The table below lists the Fermi velocity, degree of spin polarisation near the Fermi level and net spin moment per atom of 6 crystals that contain copper. All values were calculated with PBE in FLEUR MaX-R8.1. The crystal structures had been relaxed beforehand with LDA.

```
crystal           mean Fermi velocity (×10⁵ m/s)  degree of spin polarisation (%)  net moment per atom (μB)
CoNiCu (P3m1)                               3.17                             65.3                      0.69
InCoCuPd (F-43m)                            2.63                             65.2                      0.25
Fe2NiCu (Cm)                                3.22                             34.2                      1.35
CoCu2 (fluorite)                            1.52                             77.4                      0.50
CoCu3 (Cmmm)                                4.13                             46.5                      0.35
Co2NiCu (Cm)                                2.34                             69.9                      0.93
```

Among these crystals, CoCu2 had the lowest Fermi velocity (1.52 ×10⁵ m/s) and CoCu3 the highest (4.13 ×10⁵ m/s). On the whole, the degree of spin polarisation near the Fermi level decreased as the Fermi velocity increased, so that crystals with a higher Fermi velocity mostly had a lower degree of spin polarisation near the Fermi level.

A comparison of CoNiCu and InCoCuPd gave a contrary result: CoNiCu had a higher Fermi velocity (3.17 ×10⁵ m/s, against 2.63 ×10⁵ m/s for InCoCuPd), but its degree of spin polarisation near the Fermi level was higher (65.3 %, against 65.2 %). The crystals CoNiCu and Fe2NiCu had nearly the same Fermi velocity (3.17 ×10⁵ m/s and 3.22 ×10⁵ m/s) but clearly different values of degree of spin polarisation near the Fermi level (65.3 % and 34.2 %).